This table collects calculated elastic constant C44 and shear modulus for 13 crystals that contain tantalum. The calculations were carried out in GPAW 26.7.0 with LDA.

```
crystal                    C44 (GPa)  shear modulus (GPa)
TaNbC2 (P4/mmm)                200.1                  254
TiTaCN (P4/mmm)                179.1                  226
TaMoC2 (P-3m1)                 242.4                  208
TaRh3 (Cu3Au type)             217.1                  178
TaBeSi (P6_3/mmc)              144.5                  130
TaP (I4_1md)                   117.1                  124
TaNbRuW (F-43m)                105.8                  123
TaMo (CsCl type)                75.4                   94
TaNbW2 (F-43m)                  75.3                   90
Ba2TaSbO6 (Fm-3m)               48.0                   63
TaHg3 (Cu3Au type)              65.0                   52
TaClF3 (cubic perovskite)        9.3                   52
TiTaMo2 (Heusler)               38.3                   51
```

Broadly speaking, the shear modulus and the elastic constant C44 rise together, though there are some exceptions. TaNbC2 and TaMoC2 are a case where the tendency fails, since TaNbC2 has the higher shear modulus (254 GPa compared with 208 GPa) but an elastic constant C44 that is lower (200.1 GPa compared with 242.4 GPa).

A further exception is found with TiTaCN and TaRh3. Here TiTaCN has the higher shear modulus (226 GPa against 178 GPa), yet its elastic constant C44 is lower than that of TaRh3 (179.1 GPa against 217.1 GPa). TaNbC2 comes out with the highest shear modulus in the table, 254 GPa, whilst TiTaMo2 has the lowest shear modulus, 51 GPa.